Mean nearest-neighbour distance and density for a set of crystals of space group R3m

Here we consider 12 crystals of space group R3m and report their mean nearest-neighbour distance and density, which were calculated at the MACE-MPA-0 level with MACE 0.3.16.

| crystal | mean nearest-neighbour distance (Å) | density (g/cm³) |
|---|---|---|
| Si7Sn | 2.40 | 2.9 |
| MgZn4S5 | 2.37 | 3.6 |
| MgSiSb2 | 2.64 | 3.9 |
| ZnBeSe2 | 2.31 | 4.7 |
| Ga4InSbAs4 | 2.52 | 5.2 |
| GaB3SbAs3 | 2.19 | 5.4 |
| GeSn9 | 2.79 | 5.5 |
| BaZnTeSe | 2.96 | 5.5 |
| Cd3Hg2Te3Se2 | 2.78 | 6.2 |
| YScIn2N4 | 2.34 | 6.6 |
| CaZrHfPbO6 | 2.12 | 6.9 |
| Hg2AsI | 2.72 | 7.1 |

Within this table, the mean nearest-neighbour distance and the density show no clear relation to each other. The highest density in the table belongs to Hg2AsI (7.1 g/cm³), and the lowest to Si7Sn (2.9 g/cm³).